## Crystals that contain molybdenum: calculated density, transverse speed of sound and elastic constant C12

For 15 crystals that contain molybdenum, the density, transverse speed of sound and elastic constant C12 given below were calculated with SevenNet-0 using SevenNet.

```
crystal             density (g/cm³)  transverse speed of sound (km/s)  C12 (GPa)
Ta3Mo2 (R-3m)                  14.2                             1.559     204.15
TaCo3Ru3Mo (P-4m2)             11.7                             1.677     219.59
Ta2Mo3 (I4/mmm)                12.9                             1.804     216.95
TaWMoAs3 (P3m1)                11.3                             2.062     143.62
CrMoC2 (R-3m)                   7.4                             2.309     276.97
CrW2MoN4 (P-3m1)               12.0                             2.394     374.62
TiCo6Mo (P4/mmm)                8.9                             2.467     118.03
MoSiC2 (P-4m2)                  5.3                             2.631      98.23
Ni2Mo (P6_3/mmc)                9.7                             2.654     189.85
CrMoN2 (P3m1)                   7.5                             2.958     236.93
HfTi2MoN4 (P4mm)                8.6                             3.130     296.62
TaMoC2 (P-3m1)                 11.1                             3.192     205.20
NbMo2CN2 (P3m1)                 8.4                             3.559     259.87
TiMoN (R3m)                     7.5                             3.937     186.50
MoB3 (R-3m)                     5.8                             4.364     233.45
```

Of all entries, Ta3Mo2 has the highest density (14.2 g/cm³) and MoSiC2 has the lowest (5.3 g/cm³). The transverse speed of sound and the density tend to move in opposite directions: a higher transverse speed of sound usually means a lower density. TaMoC2 and CrMoC2 go against this tendency: TaMoC2 has the higher transverse speed of sound (3.192 km/s against 2.309 km/s), yet its density, 11.1 g/cm³, is higher than that of CrMoC2, 7.4 g/cm³. NbMo2CN2 and MoSiC2 also do not follow the rule. Judged by transverse speed of sound, NbMo2CN2 ranks above MoSiC2 (3.559 km/s against 2.631 km/s), whereas its density is higher than that of MoSiC2, at 8.4 g/cm³ compared with 5.3 g/cm³. Averaged over the 5 crystals that contain tantalum, the density is 12.2 g/cm³. For the remaining crystals the mean is 8.1 g/cm³.